# Films that contain aluminium: band gap and electron affinity

The table below lists the band gap and electron affinity of 9 films that contain aluminium. All values were calculated with PBE in the unnamed code.

| crystal | crystal structure | film | band gap (eV) | electron affinity (eV) |
|---|---|---|---|---|
| AlInBiAs(11-20) | R3m | 6.7 Å | 0.23 | 4.41 |
| AlBAs2(11-20) | R3m | 16.7 Å | 0.27 | 4.38 |
| GaAlSb2(11-20) | R3m | 11.0 Å | 0.60 | 4.07 |
| AlGaBAs3(11-20) | P3m1 | 9.6 Å | 0.64 | 4.32 |
| Al2InN3(11-20) | P3m1 | 4.9 Å | 0.76 | 4.22 |
| GaAlAs2(100) | Pmn2_1 | 10.1 Å | 0.85 | 4.28 |
| AlB2P3(110) | Cmc2_1 | 10.3 Å | 1.05 | 4.11 |
| Al4BiSbAs2(11-20) | R3m | 4.3 Å | 1.63 | 3.58 |
| Al2O3(001) | C2/m | 11.0 Å | 2.76 | 3.79 |

The electron affinity and the band gap tend to move in opposite directions. The tendency does not hold for GaAlAs2(100) and GaAlSb2(11-20): GaAlAs2(100) has the larger electron affinity, 4.28 eV against 4.07 eV, but a larger band gap, 0.85 eV against 0.60 eV. The electron affinity ranges from 3.58 eV for Al4BiSbAs2(11-20) to 4.41 eV for AlInBiAs(11-20).